For 12 crystals of space group C2/m that contain cobalt, the volume per atom and density were calculated with PBE using CP2K 2026.2 and are given below. Unlike the other columns, the mean atomic mass comes directly from the formula, not from the calculations.

| crystal | volume per atom (Å³) | density (g/cm³) | mean atomic mass (u) |
|---|---|---|---|
| Co2PdPt | 13.59 | 12.814 | 104.84 |
| CoNi2Pt | 12.40 | 12.430 | 92.85 |
| CoGe | 13.57 | 8.051 | 65.78 |
| ZrHfCo4Si4 | 13.44 | 7.631 | 61.78 |
| CoPtSi4 | 14.50 | 6.993 | 61.06 |
| Al4Co3 | 14.16 | 4.770 | 40.68 |
| NaCo2AgO4 | 10.34 | 6.277 | 39.09 |
| Co3NiSi8 | 12.89 | 4.939 | 38.35 |
| CoNi4Si10 | 13.25 | 4.800 | 38.30 |
| LiGaCo2O4 | 9.97 | 5.385 | 32.32 |
| Na2AlCoO4 | 9.75 | 4.172 | 24.49 |
| Li2AlCoO4 | 8.26 | 4.116 | 20.47 |

Co2PdPt has the highest density in the table at 12.814 g/cm³, while Li2AlCoO4 has the lowest at 4.116 g/cm³. Crystals with a higher mean atomic mass tend to have a higher density as well. Compared with LiGaCo2O4, Al4Co3 has a higher mean atomic mass, 40.68 u against 32.32 u, and nevertheless a lower density, 4.770 g/cm³ against 5.385 g/cm³. Comparing Al4Co3 with LiGaCo2O4, the former has the heavier atoms yet the lower density. The difference in volume per atom, 14.16 Å³ versus 9.97 Å³, explains this.